For 15 crystals that contain gallium, the band gap, mean nearest-neighbour distance and formation energy were calculated with r2SCAN+D4, using VASP. The values are collected below. The mean atomic mass needs no calculation of the crystal. It is fixed by the chemical formula.

| crystal | structure | band gap (eV) | mean atomic mass (u) | mean nearest-neighbour distance (Å) | formation energy (eV/atom) |
|---|---|---|---|---|---|
| GaIn3Te4 | P3m1 | 0.578 | 115.57 | 2.75 | -0.43 |
| GaInSb2 | P3m1 | 0.000 | 107.02 | 2.70 | -0.18 |
| GaTe | R3m | 0.677 | 98.66 | 2.55 | -0.42 |
| GaTlS2 | P3m1 | 0.807 | 84.56 | 2.47 | -0.48 |
| GaBSb2 | P-4m2 | 0.000 | 81.01 | 2.41 | 0.20 |
| Ga4Se3S | P3m1 | 1.535 | 68.48 | 2.42 | -0.71 |
| GaIn3S4 | P3m1 | 1.295 | 67.80 | 2.48 | -0.74 |
| Ga2SeS | P-6m2 | 1.668 | 62.62 | 2.39 | -0.74 |
| GaBAs2 | P-4m2 | 0.728 | 57.59 | 2.21 | -0.09 |
| Ga2Se2S3 | C2/m | 1.353 | 56.22 | 2.36 | -0.48 |
| AlGa4As3N2 | R3m | 0.000 | 55.87 | 2.16 | -0.32 |
| Ga2S5 | C2/m | 1.661 | 42.82 | 2.27 | -0.49 |
| MgZn2GaInO6 | Pm | 1.398 | 39.60 | 1.96 | -2.03 |
| GaBP2 | P-4m2 | 0.657 | 35.62 | 2.11 | -0.28 |
| AlGaPN | R3m | 0.000 | 35.42 | 2.06 | -0.65 |

The series GaBP2 0.657 eV, GaBAs2 0.728 eV, GaBSb2 0.000 eV differs in one element only, taken from successive rows of one group. The band gap shows no steady trend. The band gap and the formation energy tend to run against each other. A larger band gap usually comes with a lower formation energy. One case against the tendency: GaBAs2 has a band gap of 0.728 eV and AlGaPN one of 0.000 eV, but the formation energy of GaBAs2 (-0.09 eV/atom) is higher than that of AlGaPN (-0.65 eV/atom). A further case is Ga2S5 compared with GaIn3S4. Although Ga2S5 has the larger band gap of the two, at 1.661 eV against 1.295 eV, it shows the higher formation energy, -0.49 eV/atom against -0.74 eV/atom. The mean band gap is 1.387 eV for the 6 crystals that contain sulfur and 0.449 eV for those that do not.

Some of these crystals exist only on paper. Calculations like these do not show which of them can be made.